### Computed minimum direct gaps of crystals of space group Cm

For 7 crystals of space group Cm, we calculated minimum direct gaps with LDA as implemented in GPAW, and the results are collected below. The crystal structures had been relaxed beforehand, using PBE+D3(BJ). The mean atomic mass column is not a result of the calculations but follows from the formula.

| crystal | minimum direct gap (eV) | mean atomic mass (u) |
|---|---|---|
| Al6Se5S | 1.50 | 49 |
| Mo2SeS3 | 1.38 | 61 |
| MgCdBr2Cl2 | 3.23 | 61 |
| As4P3Br3 | 0.32 | 63 |
| Mo3Se2S4 | 1.28 | 64 |
| Ga6Se5S | 0.70 | 70 |
| In6Se5S | 0.20 | 93 |

The minimum direct gap runs from 0.20 eV for In6Se5S up to 3.23 eV for MgCdBr2Cl2. There is a clear tendency in the table for a larger minimum direct gap to come with a lower mean atomic mass.

The tendency does not hold for MgCdBr2Cl2 and Al6Se5S. The minimum direct gap is 3.23 eV for MgCdBr2Cl2 and 1.50 eV for Al6Se5S, while the mean atomic mass is 61 u and 49 u respectively, so the mean atomic mass of MgCdBr2Cl2 is higher. Here the minimum direct gap decreases step by step as one element moves down its group: Al6Se5S 1.50 eV, Ga6Se5S 0.70 eV, In6Se5S 0.20 eV.